### Table of defect formation energy and maximum gap near the Fermi level for hydrogen interstitials

Below are 11 hydrogen interstitials. For each, the defect formation energy and maximum gap near the Fermi level are given. The values come from PBEsol calculations in VASP 6.6.1.

| crystal | crystal structure | defect | defect formation energy (eV) | max. gap near the Fermi level (eV) |
|---|---|---|---|---|
| Al2O3 | R-3c | H interstitial, cell of 41 atoms | 3.4 | 2.627 |
| LiAlO2 | P4_12_12 | H interstitial, cell of 33 atoms | 3.3 | 4.356 |
| Ga3AlN4 | Cm | H interstitial, cell of 33 atoms | 2.9 | 2.264 |
| ZrHf3O8 | Pmm2 | H interstitial, cell of 25 atoms | 2.7 | 3.817 |
| ZnBeSe2 | R3m | H interstitial, cell of 29 atoms | 2.0 | 1.565 |
| CdSe | wurtzite | H interstitial, cell of 37 atoms | 1.6 | 0.502 |
| Al5GaAs6 | P3m1 | H interstitial, cell of 37 atoms | 1.5 | 1.121 |
| HfGe2SnO8 | Cmm2 | H interstitial, cell of 25 atoms | 1.0 | 1.964 |
| Ba2TaGaO6 | P4/mmm | H interstitial, cell of 31 atoms | 0.9 | 1.837 |
| TiO2 | P4_2/mnm | H interstitial, cell of 25 atoms | 0.2 | 2.134 |
| Al2TeC | R3m | H interstitial, cell of 65 atoms | −0.2 | 0.239 |

As a rule, the defect formation energy is higher where the maximum gap near the Fermi level is larger. The rule is not strict. Compare the H interstitial in TiO2 and the H interstitial in CdSe. The maximum gap near the Fermi level of the H interstitial in TiO2 is larger: 2.134 eV against 0.502 eV. But its defect formation energy is lower: 0.2 eV against 1.6 eV. The defect formation energy is highest for the H interstitial in Al2O3, 3.4 eV, and lowest for the H interstitial in Al2TeC, −0.2 eV.

Each defect is neutral. Its energy assumes atoms are exchanged with the pure elements.